This section reports longitudinal speed of sound, elastic constant C33 and mean nearest-neighbour distance of 9 crystals that contain niobium, computed with PBEsol in the unnamed code.

```
crystal            longitudinal speed of sound (km/s)  C33 (GPa)  mean nearest-neighbour distance (Å)
ZrHfNbN3 (P3m1)                                   7.2      451.7                                2.222
Ta3Nb2N5 (P-6m2)                                  7.4      838.2                                2.213
NbIr (P4/mmm)                                     5.4      471.6                                2.785
Nb5Mo3 (P4/mmm)                                   5.8      367.9                                2.756
HfNbV2N4 (P-6m2)                                  7.8      664.5                                2.105
NbW2CN2 (P3m1)                                    7.1      777.9                                2.170
TaNbV2C4 (P4/mmm)                                 8.3      707.3                                2.142
Nb2AsP (P-6m2)                                    6.8      384.8                                2.546
ScNbS4 (I-4)                                      2.5       22.8                                2.300
```

NbIr has the largest mean nearest-neighbour distance in this set (2.785 Å). The smallest value is that of HfNbV2N4 (2.105 Å). The mean nearest-neighbour distance and the longitudinal speed of sound broadly move in opposite directions: a larger mean nearest-neighbour distance usually comes with a lower longitudinal speed of sound. A counterexample is Nb5Mo3 against ScNbS4: its mean nearest-neighbour distance is larger (2.756 Å against 2.300 Å), but its longitudinal speed of sound of 5.8 km/s is higher than the 2.5 km/s of ScNbS4.